### Elastic constant C13, elastic constant C33 and volume per atom of crystals of four elements

For 12 crystals of four elements, the elastic constant C13, elastic constant C33 and volume per atom given here were computed with PET-MAD-S 1.6, using UPET.

| crystal | C13 (GPa) | C33 (GPa) | volume per atom (Å³) |
|---|---|---|---|
| Al2GaBiAs2 (I-4m2) | 42 | 92 | 25.75 |
| Zr2Nb2C3N (R-3m) | 152 | 383 | 12.02 |
| K2HgSiSe4 (I-4) | 19 | 23 | 30.10 |
| HfTi2MoN4 (P3m1) | 89 | 557 | 10.06 |
| ZnGeAsP (R3m) | 26 | 122 | 21.50 |
| HfNbSiC (R3m) | 130 | 266 | 14.69 |
| Hf2Mo2C3N (R3m) | 185 | 391 | 11.16 |
| MgCdHgTe3 (P3m1) | 26 | 61 | 34.82 |
| Ga2CuGeN4 (P-6m2) | 95 | 266 | 10.89 |
| Al3In3Sb5P (P3m1) | 29 | 100 | 30.53 |
| Ti2Pt2SiGe (R3m) | 112 | 281 | 17.16 |
| MgZn2SeS2 (I-4m2) | 53 | 88 | 21.62 |

Of the crystals in the table, MgCdHgTe3 has the largest volume per atom, at 34.82 Å³, and HfTi2MoN4 has the smallest, at 10.06 Å³. Sorting the table by volume per atom shows the elastic constant C33 changing in the opposite direction in most cases, if not in all.

Compare Zr2Nb2C3N with Ga2CuGeN4. The former has the larger volume per atom, 12.02 Å³ against 10.89 Å³, but its elastic constant C33 is higher, 383 GPa against 266 GPa. Al3In3Sb5P is also an exception when set beside MgZn2SeS2, because its volume per atom of 30.53 Å³ is larger than the 21.62 Å³ of MgZn2SeS2 while its elastic constant C33 of 100 GPa is higher than the 88 GPa of MgZn2SeS2. Taking only the 4 crystals that contain nitrogen, the volume per atom averages 11.03 Å³, whereas the others average 24.52 Å³.